The volume per atom and minimum direct gap given below for 8 crystals that contain chlorine were obtained from PBE calculations performed with SIESTA.

```
crystal     structure  volume per atom (Å³)  minimum direct gap (eV)
AgCl        rock salt                 22.20                      3.1
Na3ScCl4F2     I4/mmm                 29.19                      4.4
LaCl3           Fm-3m                 22.98                      2.5
K2HCl          P4/mbm                 25.79                      3.8
K2AuSbCl6       Fm-3m                 31.16                      1.6
Na2HCl         P4/mbm                 19.00                      3.3
KSn2Cl5        I4/mcm                 28.61                      3.1
Li2HCl         P4/mbm                 14.24                      3.0
```

Na3ScCl4F2 shows the largest minimum direct gap of all entries, 4.4 eV. At the other end of the range lies K2AuSbCl6, with 1.6 eV. The data do not reveal any clear connection between the volume per atom and the minimum direct gap. The values Li2HCl 3.0 eV, Na2HCl 3.3 eV, K2HCl 3.8 eV show a monotonic increase in the minimum direct gap as the varying element descends its group.